# A table of films with (010) faces: electron affinity, ionisation energy and minimum direct gap

What follows is a set of 6 films with (010) faces, with the electron affinity, ionisation energy and minimum direct gap of each worked out by calculation with r2SCAN+rVV10 in VASP 6.6.1. The structures used here come from an earlier relaxation with r2SCAN, a different method from the one used for the values.

```
crystal         crystal structure              film  electron affinity (eV)  ionisation energy (eV)  minimum direct gap (eV)
TlBS3(010)                 P2_1/c            11.8 Å                     2.7                   4.941                     2.40
Si5Sn(010)                   Imm2  11.9 Å, H-capped                     3.6                   4.404                     0.78
LiHC2O2(010)                  P-1            14.1 Å                     3.2                   6.608                     3.44
Cd2HgTe2S(010)               Imm2             6.7 Å                     4.4                   5.411                     1.02
ZnHg2Te3(010)                Imm2            20.6 Å                     4.5                   5.168                     0.64
ZrO2(010)                  P2_1/c             5.2 Å                     1.4                   3.993                     2.60
```

The electron affinity and the minimum direct gap pull in opposite directions for most of these crystals, a larger electron affinity generally coming with a smaller minimum direct gap. One pair that breaks the pattern is LiHC2O2(010) and TlBS3(010). Although LiHC2O2(010) has a larger electron affinity (3.2 eV, compared with 2.7 eV for TlBS3(010)), its minimum direct gap is larger (3.44 eV, compared with 2.40 eV). No crystal in the table has a minimum direct gap above that of LiHC2O2(010), which comes to 3.44 eV, and none falls below that of ZnHg2Te3(010), at 0.64 eV.